Band gaps computed for crystals that contain oxygen

The table below lists the band gaps of 12 crystals that contain oxygen, calculated with HSE06 in VASP. All structures used here were relaxed beforehand with rev-vdW-DF2. Only the mean atomic mass is taken directly from the formula rather than from the calculations.

<table>
<tr><th>crystal</th><th>mean atomic mass (u)</th><th>band gap (eV)</th></tr>
<tr><td>CdH2O2 (P-3m1)</td><td>29</td><td>3.32</td></tr>
<tr><td>CrClO (Pmmn)</td><td>34</td><td>3.26</td></tr>
<tr><td>CuO (P4/nmm)</td><td>40</td><td>0.00</td></tr>
<tr><td>ZnO (P4/mmm)</td><td>41</td><td>1.24</td></tr>
<tr><td>MgHf2GeO6 (R3)</td><td>55</td><td>4.08</td></tr>
<tr><td>ReWO6 (Pmma)</td><td>58</td><td>0.00</td></tr>
<tr><td>ZrTi2Pb3O9 (P4mm)</td><td>64</td><td>2.88</td></tr>
<tr><td>CdSn3O4 (P4mm)</td><td>67</td><td>0.96</td></tr>
<tr><td>TaPb3PO8 (R3m)</td><td>74</td><td>3.95</td></tr>
<tr><td>SnPbO3 (P4mm)</td><td>75</td><td>2.50</td></tr>
<tr><td>CoIrBi2O6 (P4mm)</td><td>77</td><td>0.00</td></tr>
<tr><td>GePbO2 (P4/nmm)</td><td>78</td><td>1.84</td></tr>
</table>

No clear relation between the mean atomic mass and the band gap is apparent in these data.